The table below holds the change in volume per atom, maximum gap near the Fermi level, distance to the site's neighbours and substitution energy of 10 point defects in crystals that contain selenium. All values were calculated with PBE in VASP.

```
crystal	crystal structure	defect	change in volume (%)	max. gap near the Fermi level (eV)	mean distance to neighbours (Å)	substitution energy (eV)
Ge2SnTeSe2	P3m1	In-doped, cell of 24 atoms	-0.9	0.202	2.9385	0.10
Cu2ZnSnSe4	I-42m	Ge-doped, cell of 32 atoms	-1.5	0.260	2.4782	0.30
Cd3SeS2	P3m1	As-doped, cell of 36 atoms	-0.2	0.375	2.6083	1.93
Zn3Cd2SeS4	R3m	Br-doped, cell of 30 atoms	3.4	0.490	2.7545	1.19
Ag3SbSe3	R3c	Ge-doped, cell of 28 atoms	-2.1	0.552	2.5566	0.41
Na3PSe4	P-42_1c	Sb-doped, cell of 32 atoms	2.2	0.977	2.5134	0.31
Mg2Cd2Te3Se	Amm2	P-doped, cell of 32 atoms	-0.8	1.199	2.5472	2.26
ZnAl2Se4	I-4	Ge-doped, cell of 35 atoms	0.8	1.209	2.5711	2.34
Ga2CdSe4	I-4	Bi-doped, cell of 35 atoms	3.1	1.375	2.8851	2.03
Li3PSe4	I-42m	Zn-doped, cell of 32 atoms	0.2	1.655	2.4915	1.69
```

A higher substitution energy mostly goes with a larger maximum gap near the Fermi level. The tendency does not hold for As-doped Cd3SeS2 and Sb-doped Na3PSe4: the substitution energy of As-doped Cd3SeS2 is higher (1.93 eV against 0.31 eV), but its maximum gap near the Fermi level, 0.375 eV, is smaller than that of Sb-doped Na3PSe4, 0.977 eV. The substitution energy of Ge-doped ZnAl2Se4, 2.34 eV, is the highest in the table, and that of In-doped Ge2SnTeSe2, 0.10 eV, is the lowest.